Values of density and volume per atom in crystals that contain nickel

We computed the density and volume per atom of 14 crystals that contain nickel at the PBE level in SIESTA 5.4.2, and the table gathers the values. The mean atomic mass in the table is not a calculated quantity. It follows directly from the chemical formula.

```
crystal     structure  mean atomic mass (u)  density (g/cm³)  volume per atom (Å³)
RbFeNiAs2       I-4m2                 69.97             5.53                21.013
Cd3Ni3Au2        Pmmm                113.41            11.70                16.090
AlNiPtAs       Pmn2_1                 88.92             9.66                15.277
AlInNiCu       I4/mmm                 66.01             7.55                14.524
Ni3PdSi8         Cmmm                 42.26             4.90                14.334
AlNiAgRu        F-43m                 73.65             8.59                14.235
NiMo           P4/mmm                 77.32             9.69                13.245
Co3NiSi8         C2/m                 38.35             4.88                13.036
CoNiPtRu         Pmmm                103.44            13.22                12.997
Ni5Ge3           C2/c                 63.92             8.38                12.672
Al2GaNi4Ge     P4/mmm                 53.89             7.21                12.412
Fe2Ni4PdPt       Pmmm                 81.00            10.84                12.406
NaNiO2       P6_3/mmc                 28.42             3.89                12.128
NiB         NiAs type                 34.75             6.71                 8.601
```

At the top end of the density values sits CoNiPtRu with 13.22 g/cm³. At the bottom end is NaNiO2 with 3.89 g/cm³. The density and the mean atomic mass largely go together in this set: a higher density usually comes with a higher mean atomic mass.

One departure concerns Ni5Ge3 and RbFeNiAs2. With 8.38 g/cm³, Ni5Ge3 has a higher density than RbFeNiAs2 with 5.53 g/cm³, but its mean atomic mass is lower: 63.92 u compared with 69.97 u. The lower density of RbFeNiAs2 comes from its larger volume per atom. It has 21.013 Å³, compared with 12.672 Å³ for Ni5Ge3, and this outweighs its heavier atoms. Averaged over the 3 crystals that contain platinum, the density is 11.24 g/cm³. For the remaining crystals it is 7.18 g/cm³.

Because PBE usually overestimates volumes by a small amount, the resulting densities are slightly too low.